Table of minimum direct gap and formation energy for crystals of space group C2/m that contain tellurium

This table holds calculated minimum direct gap and formation energy for 12 crystals of space group C2/m that contain tellurium. I ran the calculations in VASP at the PBE+D3(BJ) level.

| crystal | minimum direct gap (eV) | formation energy (eV/atom) |
|---|---|---|
| BiSbTeSe2 | 0.254 | -0.254 |
| AsPTe3 | 0.282 | 0.050 |
| ZnPTe3 | 0.382 | -0.005 |
| CdPTe3 | 0.543 | -0.029 |
| Ga3Te2Se | 0.767 | -0.377 |
| GaTe | 0.770 | -0.309 |
| WMoTe4 | 0.910 | -0.170 |
| MoTeSe | 0.937 | -0.463 |
| WMoTeSe3 | 1.014 | -0.496 |
| P2TeO8 | 1.054 | -1.529 |
| WTeS | 1.099 | -0.492 |
| Y4TeSeO4 | 1.640 | -3.107 |

In this table the highest formation energy belongs to AsPTe3, with 0.050 eV/atom, and the lowest formation energy to Y4TeSeO4, with -3.107 eV/atom. In most pairs of crystals, the one with the higher formation energy has the smaller minimum direct gap. One deviation concerns ZnPTe3 and BiSbTeSe2: with -0.005 eV/atom against -0.254 eV/atom, ZnPTe3 has the higher formation energy, yet its minimum direct gap, 0.382 eV, is larger than the 0.254 eV of BiSbTeSe2.